Table of computed Young's modulus, elastic constant C11, elastic constant C44 and elastic constant C33 for crystals of three elements

The table below lists the Young's modulus, elastic constant C11, elastic constant C44 and elastic constant C33 of 12 crystals of three elements. All values were calculated with PET-OMat-S in UPET.

| crystal | Young's modulus (GPa) | C11 (GPa) | C44 (GPa) | C33 (GPa) |
|---|---|---|---|---|
| MnFeCo (P3m1) | 302.43 | 395 | 108 | 472.69 |
| Fe2Co3Pd3 (P-4m2) | 151.00 | 158 | 98 | 191.21 |
| CdSnN2 (P-4m2) | 133.64 | 206 | 69 | 167.93 |
| CrMoO6 (P4/mmm) | 203.61 | 206 | 58 | 389.37 |
| Ti2AlCo (P4/mmm) | 107.98 | 178 | 55 | 154.09 |
| MnFe3Pt2 (P4/mmm) | 301.96 | 461 | 142 | 317.66 |
| Sr2MnS4 (I4/mmm) | 55.13 | 84 | 18 | 103.39 |
| Zr5CN4 (I4/m) | 353.41 | 451 | 120 | 483.45 |
| CaGeP2 (P3m1) | 18.42 | 43 | 2 | 111.24 |
| MgZn2Ni (P4/mmm) | 84.69 | 101 | 72 | 90.61 |
| Mn3Co3Si2 (P-4m2) | 198.14 | 194 | 111 | 188.91 |
| Nb4GeC3 (P6_3/mmc) | 342.37 | 392 | 162 | 388.57 |

- The elastic constant C33 and the Young's modulus vary largely in the same direction: a higher elastic constant C33 usually coincides with a higher Young's modulus.
- CaGeP2 and MgZn2Ni do not follow the tendency. The elastic constant C33 is 111.24 GPa for CaGeP2 and 90.61 GPa for MgZn2Ni, so higher for CaGeP2, while the Young's modulus of CaGeP2 (18.42 GPa) is lower than that of MgZn2Ni (84.69 GPa).
- The values of the Young's modulus span the interval between 18.42 GPa, found for CaGeP2, and 353.41 GPa, found for Zr5CN4.